For 7 sulfur-doped crystals, the substitution energy and gap between filled and empty levels were calculated with PBE+D3(BJ) in Quantum ESPRESSO 7.5, and the table gathers the results.

```
crystal     crystal structure                     defect  substitution energy (eV)  gap between filled and empty levels (eV)
BiSbSe2Br2             P2_1/m  S-doped, cell of 24 atoms                    −0.202                                      1.29
GaSe                      R3m  S-doped, cell of 28 atoms                    −0.320                                      0.84
SbOF                     Pnma  S-doped, cell of 24 atoms                     4.331                                      0.20
BiSbTe2Se                 R3m  S-doped, cell of 35 atoms                    −0.120                                      0.16
Bi2TeSe                  P3m1  S-doped, cell of 36 atoms                    −0.287                                      0.11
Sb3TeSe2                P-3m1  S-doped, cell of 48 atoms                    −0.205                                      0.11
SnPb2I4Br2               P3m1  S-doped, cell of 36 atoms                     2.240                                      0.00
```

The highest substitution energy in the table belongs to S-doped SbOF, at 4.331 eV, and the lowest substitution energy to S-doped GaSe, at −0.320 eV. There is no obvious trend linking gap between filled and empty levels to substitution energy among these crystals.

The energies given are those of neutral defects, where atoms are exchanged with the pure elements.